**Calculated maximum shift of a host atom and defect formation energy of point defects in crystals that contain barium**

Below are 12 point defects in crystals that contain barium with their maximum shift of a host atom and defect formation energy. All values were calculated with SevenNet-l3i5 in SevenNet 0.13.0.

| crystal | crystal structure | defect | max. shift of a host atom (Å) | defect formation energy (eV) |
|---|---|---|---|---|
| Ba3Zr2O7 | I4/mmm | O vacancy (site 2 of 3), cell of 23 atoms | 0.07 | 6.435 |
| BaInAuAs2 | P3m1 | Au-on-As antisite (3-fold site), cell of 30 atoms | 0.10 | 0.560 |
| BaSrO2 | C2/m | Sr-on-Ba antisite, −3.6% biaxial strain in the (11-20) plane, cell of 36 atoms | 0.12 | -0.674 |
| BaO | rock salt | O vacancy, cell of 31 atoms | 0.14 | -0.241 |
| BaSrF4 | Pmn2_1 | F vacancy (next to 3 Ba and 1 Sr), cell of 23 atoms | 0.20 | 5.819 |
| Ba2ZrSnO6 | P4/mmm | O vacancy (next to 2 Zr), cell of 29 atoms | 0.20 | 5.771 |
| BaSr3F8 | Pm-3m | Ba interstitial, cell of 25 atoms | 0.22 | 4.496 |
| BaAg2SnSe4 | I222 | Ba vacancy, cell of 31 atoms | 0.28 | 4.958 |
| Ba2SrTi3O9 | Pm | O vacancy (site 1 of 9), cell of 29 atoms | 0.29 | 5.189 |
| Ba6NaLiN2 | P-6m2 | N vacancy, cell of 29 atoms | 0.37 | 1.568 |
| BaB6 | R-3m | O interstitial, +3% biaxial strain in the (111) plane, cell of 29 atoms | 0.40 | -1.441 |
| BaNaZrNbO6 | F-43m | Na interstitial, cell of 31 atoms | 1.12 | 0.603 |

The defect formation energy is highest for the O vacancy in Ba3Zr2O7, at 6.435 eV, and lowest for the O interstitial in BaB6, at -1.441 eV. There is no obvious link between the defect formation energy and the maximum shift of a host atom here.

For clarity, the defects are neutral and their energies assume atoms are exchanged with the pure elements.